Below are shear modulus, elastic constant C12 and longitudinal speed of sound for 11 crystals of space group F-43m, as obtained from calculations with PET-OMat-S in UPET.

| crystal | shear modulus (GPa) | C12 (GPa) | longitudinal speed of sound (km/s) |
|---|---|---|---|
| ErScGaAu | 20.99 | 70 | 3.42 |
| LiInPtPb | 10.52 | 58 | 2.64 |
| MnGa4FeO8 | 56.09 | 139 | 6.53 |
| Fe2CoGe | 84.33 | 167 | 6.00 |
| NaInPtPb | 12.98 | 58 | 2.76 |
| Cr4CdCoO8 | 69.99 | 127 | 6.95 |
| Ni4GeS8 | 18.64 | 33 | 4.52 |
| TaCo4Mo | 116.94 | 145 | 5.66 |
| Li2CuPb | 24.28 | 38 | 3.31 |
| ErYCdHg | 25.21 | 50 | 3.18 |
| TiNi4Mo | 91.74 | 145 | 6.14 |

The longitudinal speed of sound ranges from 2.64 km/s for LiInPtPb to 6.95 km/s for Cr4CdCoO8. A higher shear modulus mostly goes with a higher longitudinal speed of sound in this table. Compared with MnGa4FeO8, TaCo4Mo has a higher shear modulus (116.94 GPa against 56.09 GPa) but a lower longitudinal speed of sound (5.66 km/s against 6.53 km/s), contrary to the tendency. Likewise, ErYCdHg has a higher shear modulus than Ni4GeS8 (25.21 GPa against 18.64 GPa) and yet a longitudinal speed of sound that is lower (3.18 km/s against 4.52 km/s). Separating the 3 crystals that contain lead from the others gives mean longitudinal speeds of sound of 2.90 km/s and 5.30 km/s, respectively. Limitation: calculations like these say nothing about whether every crystal listed can be made. Several exist only on paper.